## Minimum direct gaps for crystals of space group R3m: calculated values

Below, the minimum direct gaps are listed for 18 crystals of space group R3m. These values were obtained from calculations with r2SCAN in VASP 6.6.1. Structural relaxation had been carried out beforehand with PBEsol. No calculation was needed for the mean atomic mass, since it follows from the formula.

| crystal | mean atomic mass (u) | minimum direct gap (eV) |
|---|---|---|
| CdZnS2 | 60 | 1.9 |
| ZnHgSeS | 94 | 0.7 |
| MgSiN2 | 20 | 2.0 |
| Al2Ga3Bi2Sb3 | 105 | 0.1 |
| MgSc2O4 | 25 | 3.8 |
| NaBiTe2 | 122 | 1.4 |
| GeSe | 76 | 0.3 |
| SiSn | 73 | 0.7 |
| Al8As5P3 | 43 | 2.5 |
| ScAlIn2N4 | 45 | 2.2 |
| AlCuAsCl | 50 | 1.5 |
| ZnCdO2 | 52 | 0.3 |
| Mg3GaInO6 | 32 | 2.9 |
| AlIn6As2P5 | 73 | 0.9 |
| Al5As4P | 47 | 2.6 |
| Zn3AlGaO6 | 35 | 1.9 |
| MgGeN2 | 31 | 0.6 |
| Cd2TeS | 96 | 0.5 |

The mean atomic mass and the minimum direct gap broadly run in opposite directions: the crystals with a higher mean atomic mass mostly have a smaller minimum direct gap. Against this tendency, CdZnS2 has a higher mean atomic mass than MgGeN2 (60 u against 31 u) and still a larger minimum direct gap (1.9 eV against 0.6 eV). The 4 crystals that contain magnesium have a mean minimum direct gap of 2.3 eV, and the others one of 1.2 eV.